### Static permittivity, maximum zone-centre phonon frequency without LO shift and electronic permittivity in a set of crystals that contain hafnium

The table below lists the static permittivity, maximum zone-centre phonon frequency without LO shift and electronic permittivity of 6 crystals that contain hafnium, all of which were calculated with PBEsol in the unnamed code.

```
crystal    structure  static relative permittivity  max. phonon at Γ, no LO shift (cm⁻¹)  electronic relative permittivity
HfSnO4            Cm                          11.2                                 853.6                               4.1
MgHfO3           R-3                          14.6                                 659.9                               4.0
MgSc2HfO6         R3                          17.7                                 663.0                               4.4
HfGeO4        Pmn2_1                          20.2                                 798.8                               4.8
ZrHf3O8        P-43m                          35.1                                 713.9                               5.4
ZrHfO4        P4/mmm                          38.6                                 684.3                               5.6
```

Knowing the maximum zone-centre phonon frequency without LO shift of a crystal in this table does not give a clear indication of its electronic permittivity. At 853.6 cm⁻¹, the maximum zone-centre phonon frequency without LO shift of HfSnO4 is the highest in the table, whereas MgHfO3 has the lowest maximum zone-centre phonon frequency without LO shift, with 659.9 cm⁻¹.